Calculated minimum direct gap and volume per atom of crystals that contain hafnium

The minimum direct gap and volume per atom of 12 crystals that contain hafnium follow, all computed in VASP with PBEsol.

| crystal | structure | minimum direct gap (eV) | volume per atom (Å³) |
|---|---|---|---|
| HfTiRu2O8 | P4mm | 0.849 | 9.471 |
| HfSiGeSnO8 | P2 | 2.487 | 9.996 |
| ZrHf2TiO8 | I-4 | 3.566 | 10.743 |
| Mg4HfGeO8 | P3m1 | 3.441 | 11.564 |
| Mg4HfSi2SnN8 | P1 | 2.842 | 12.214 |
| Zr3HfO8 | P2 | 4.341 | 12.214 |
| Ce2HfO6 | P-3m1 | 1.734 | 12.237 |
| HfSnO4 | I4_1md | 2.234 | 12.319 |
| HfWO5 | Pmma | 0.168 | 12.488 |
| BaMgHfTiO6 | F-43m | 1.519 | 12.780 |
| HfSi3O8 | C2 | 5.203 | 17.954 |
| HfSnO4 | Pmma | 3.030 | 20.266 |

Knowing the volume per atom of a crystal here says little about its minimum direct gap. Of all entries, HfTiRu2O8 shows the smallest volume per atom, 9.471 Å³, and HfSnO4 (Pmma) the largest volume per atom, 20.266 Å³.